**Calculated shear modulus, maximum zone-centre phonon frequency without LO shift and Debye temperature of elemental crystals**

The shear modulus, maximum zone-centre phonon frequency without LO shift and Debye temperature of 10 elemental crystals were computed with PBEsol. Quantum ESPRESSO was used for all runs, and the table shows the results.

| crystal | shear modulus (GPa) | max. phonon at Γ, no LO shift (cm⁻¹) | elastic Debye temperature (K) |
|---|---|---|---|
| Pd (hcp) | 44.27 | 226 | 263.9 |
| Si (diamond) | 61.58 | 509 | 624.6 |
| Au (P6_3/mmc) | 27.48 | 149 | 157.2 |
| Au (hcp) | 31.10 | 147 | 167.0 |
| Pd (P6_3/mmc) | 49.08 | 232 | 277.4 |
| Rh (R-3m) | 139.00 | 237 | 463.0 |
| Nb (Fd-3m) | 49.11 | 352 | 307.5 |
| K (hcp) | 1.38 | 84 | 98.7 |
| Ge (P4_32_12) | 47.73 | 283 | 341.3 |
| C (diamond) | 528.56 | 1307 | 2229.3 |

The shear modulus is highest for C (528.56 GPa) and lowest for K (1.38 GPa). In general, a higher shear modulus goes with a higher Debye temperature. Pd (P6_3/mmc) and Ge go against this. Pd (P6_3/mmc) has a higher shear modulus (49.08 GPa against 47.73 GPa), yet its Debye temperature is lower (277.4 K against 341.3 K).